**Crystals of two elements: volume per atom and density**

The following table gives volume per atom and density for 7 crystals of two elements. These are calculated values, obtained with VASP at the PBEsol level. The mean atomic mass column comes from the formula alone and involves no calculation.

| crystal | structure | volume per atom (Å³) | density (g/cm³) | mean atomic mass (u) |
|---|---|---|---|---|
| Cu3Ru | Cu3Au type | 12.012 | 10.08 | 73 |
| Co5Pd3 | Amm2 | 12.138 | 10.50 | 77 |
| V4Ag5 | I4/mmm | 15.333 | 8.94 | 83 |
| LiIn2 | CdI2 type | 22.023 | 5.95 | 79 |
| SnPb | P3m1 | 30.925 | 8.75 | 163 |
| IrRu3 | Pmm2 | 13.497 | 15.24 | 124 |
| LuF3 | P-3c1 | 10.480 | 9.19 | 58 |

At the top of the range for volume per atom is SnPb, with 30.925 Å³. At the bottom is LuF3, with 10.480 Å³. There is a general tendency for the mean atomic mass to be higher where the volume per atom is larger. This does not hold for every pair. LiIn2 has the larger volume per atom (22.023 Å³ against 13.497 Å³ for IrRu3), yet its mean atomic mass is lower: 79 u against 124 u.